## Table of distance to the site's neighbours, substitution energy, gap between filled and empty levels and maximum atomic spin moment for nitrogen-doped crystals

Each row gives distance to the site's neighbours, substitution energy, gap between filled and empty levels and maximum atomic spin moment for one of 12 nitrogen-doped crystals. The numbers were calculated with PBEsol, using the unnamed plane-wave code.

```
crystal,crystal structure,defect,mean distance to neighbours (Å),substitution energy (eV),gap between filled and empty levels (eV),max. spin moment of an atom (μB)
InAgSe2O8,C2/m,"N-doped, cell of 48 atoms",1.69,4.119,0.000,0.283
SrTiO3,I4/mcm,"N-doped, cell of 40 atoms",1.94,5.314,0.000,0.432
Na4SeSO8,F222,"N-doped, cell of 28 atoms",1.73,4.867,0.674,0.510
Ba2ZrTiO6,Fm-3m,"N-doped, cell of 40 atoms",2.06,5.458,0.000,0.485
ZrTiPb2O6,Pmm2,"N-doped, cell of 40 atoms",2.07,4.889,0.117,0.506
CaFe2Si4O12,C2,"N-doped, cell of 38 atoms",1.74,3.997,0.253,3.805
HfO2,Pbca,"N-doped, cell of 48 atoms",2.19,5.480,0.441,0.484
TaSbO5,Pm,"N-doped, cell of 28 atoms",2.03,4.550,1.086,0.673
NbVO5,Cc,"N-doped, cell of 28 atoms",1.91,4.924,0.383,0.502
ThO2,fluorite,"N-doped, cell of 24 atoms",2.41,5.772,0.000,0.522
Ba2LaRuO6,R-3,"N-doped, cell of 30 atoms",1.69,3.617,0.016,1.632
ZnWO4,P2/c,"N-doped, cell of 24 atoms",1.86,4.846,0.128,0.452
```

The substitution energy ranges from 3.617 eV for N-doped Ba2LaRuO6 to 5.772 eV for N-doped ThO2. On the whole, the distance to the site's neighbours is larger in crystals whose substitution energy is higher. The tendency does not hold for N-doped SrTiO3 compared with N-doped ZrTiPb2O6. N-doped SrTiO3 has the higher substitution energy, 5.314 eV against 4.889 eV. Its distance to the site's neighbours of 1.94 Å is still smaller than the 2.07 Å of N-doped ZrTiPb2O6. Another exception is N-doped Na4SeSO8 compared with N-doped TaSbO5. The higher substitution energy belongs to N-doped Na4SeSO8, with 4.867 eV versus 4.550 eV for N-doped TaSbO5. The distance to the site's neighbours of N-doped Na4SeSO8 is still smaller, at 1.73 Å versus 2.03 Å for N-doped TaSbO5.

These are neutral defects. Atoms removed or added are exchanged with the pure elements.